## Films with (101) faces and their electron affinity, ionisation energy and minimum direct gap

We calculated the electron affinity, ionisation energy and minimum direct gap of 9 films with (101) faces with HSE06, using VASP 6.6.1, and the results are collected in the table. The structures used here were not relaxed with the same method. They had been relaxed earlier with PBEsol.

| crystal | crystal structure | film | electron affinity (eV) | ionisation energy (eV) | minimum direct gap (eV) |
|---|---|---|---|---|---|
| Li3Mg4AgN4(101) | – | 12 Å, Ag at the surface | 2.7 | 3.665 | 0.997 |
| LiMgN(101) | – | 12 Å, Li at the surface | 1.7 | 3.865 | 2.122 |
| InTe(101) | I4/mcm | 5.4 Å | 3.9 | 4.926 | 1.036 |
| KInTe2(101) | I4/mcm | 11.1 Å | 3.3 | 5.231 | 2.102 |
| Ge3Se2O4(101) | – | 7 Å, Se at the surface | 4.4 | 5.793 | 1.581 |
| TeO2(101) | P4_12_12 | 8.1 Å | 3.3 | 6.777 | 3.436 |
| Ge3S2O4(101) | – | 7 Å, S at the surface | 4.8 | 6.895 | 2.070 |
| TiO2(101) | I4_1/amd | 10.5 Å | 4.5 | 8.527 | 4.534 |
| GeO2(101) | – | 7 Å, O at the surface | 4.5 | 8.606 | 4.109 |

The largest minimum direct gap in the table belongs to TiO2(101), at 4.534 eV, and the smallest to Li3Mg4AgN4(101), at 0.997 eV. The ionisation energy and the minimum direct gap tend to move together. A higher ionisation energy usually comes with a larger minimum direct gap, but not in every case. One exception is Ge3Se2O4(101) compared with LiMgN(101). Although the ionisation energy of Ge3Se2O4(101) is higher, at 5.793 eV against 3.865 eV, its minimum direct gap of 1.581 eV is smaller than the 2.122 eV of LiMgN(101). The mean minimum direct gap is 3.146 eV for the 5 crystals that contain oxygen and 1.564 eV for all the others.